Crystals of three elements and their calculated mean nearest-neighbour distances

The following table covers 16 crystals of three elements. Their mean nearest-neighbour distances are not measured values but results of LDA calculations that I carried out with VASP 6.6.1. I obtained the mean atomic mass from the formula, not from the calculations.

| crystal | mean nearest-neighbour distance (Å) | mean atomic mass (u) |
|---|---|---|
| GaHg3N (Pm-3m) | 2.52 | 137.1 |
| Nb6AuIr (P-4m2) | 2.62 | 118.3 |
| La2I3Br3 (Amm2) | 3.07 | 112.3 |
| Hf3MoN2 (Imm2) | 2.12 | 109.9 |
| Cd2AsBr (R3m) | 2.60 | 94.9 |
| YAgSe2 (P3m1) | 2.61 | 88.7 |
| W3MoN4 (P-6m2) | 2.16 | 87.9 |
| In2PdSi2 (P-3m1) | 2.55 | 78.4 |
| HfNbN2 (P-3m1) | 2.19 | 74.9 |
| Zn5Hg3S8 (Pm) | 2.34 | 74.1 |
| LaLuO3 (P3m1) | 2.24 | 72.4 |
| LaSc3N (Pm-3m) | 2.46 | 57.6 |
| TiRuO3 (R3c) | 1.95 | 39.4 |
| Ti3NiSi4 (Pm) | 2.41 | 39.3 |
| TiNbO4 (I-4m2) | 1.97 | 34.1 |
| LiGaO2 (R-3m) | 2.02 | 27.2 |

A higher mean atomic mass usually goes together with a larger mean nearest-neighbour distance in this table. Compared with LaSc3N, Hf3MoN2 has a higher mean atomic mass, 109.9 u against 57.6 u. Its mean nearest-neighbour distance, however, is smaller: 2.12 Å for Hf3MoN2 and 2.46 Å for LaSc3N. La2I3Br3 has the largest mean nearest-neighbour distance in the table, at 3.07 Å, while TiRuO3 has the smallest, at 1.95 Å.